### Table of minimum optical phonon frequency and Poisson's ratio for crystals of space group Pm that contain tin

The table lists the minimum optical phonon frequency and Poisson's ratio of 18 crystals of space group Pm that contain tin, as calculated with MACE-MPA-0 in MACE 0.3.16.

```
crystal      min. optical phonon at Γ (cm⁻¹)  Poisson's ratio
Ni3Au3Sn2                                 27            0.415
Ni4CuAg7Sn4                               31            0.388
SiGeSn2                                   35            0.329
Zn3Ag3Sn2                                 35            0.404
Zn3Ag3GeSn                                35            0.438
Au3Pd5Sn8                                 37            0.379
Ag2PdSn                                   39            0.380
Cu5AgSn2                                  46            0.371
MgCdSn2O4                                 51            0.355
NiCu3Ag2Sn2                               52            0.380
Si4Sn3C                                   57            0.340
Ge3Sn3N8                                  59            0.364
GeSn2N4                                   64            0.373
NiCu2Sn                                   87            0.344
TiSi2SnO8                                118            0.252
ZrSi2SnO8                                120            0.278
SiGe2SnO8                                140            0.250
Si2GeSnO8                                152            0.245
```

Where the minimum optical phonon frequency is higher, the Poisson's ratio is usually lower. An exception is seen for NiCu3Ag2Sn2 and SiGeSn2: NiCu3Ag2Sn2 has the higher minimum optical phonon frequency of the two (52 cm⁻¹ against 35 cm⁻¹), yet its Poisson's ratio is higher (0.380 against 0.329). Against the tendency as well, a Poisson's ratio of 0.373 is computed for GeSn2N4, which is higher than the 0.355 of MgCdSn2O4, although the minimum optical phonon frequency of GeSn2N4 (64 cm⁻¹) is higher than that of MgCdSn2O4 (51 cm⁻¹). Averaged over the 5 crystals that contain oxygen, the Poisson's ratio is 0.276. The remaining crystals average 0.377. The highest Poisson's ratio in the table is found for Zn3Ag3GeSn (0.438), the lowest for Si2GeSnO8 (0.245).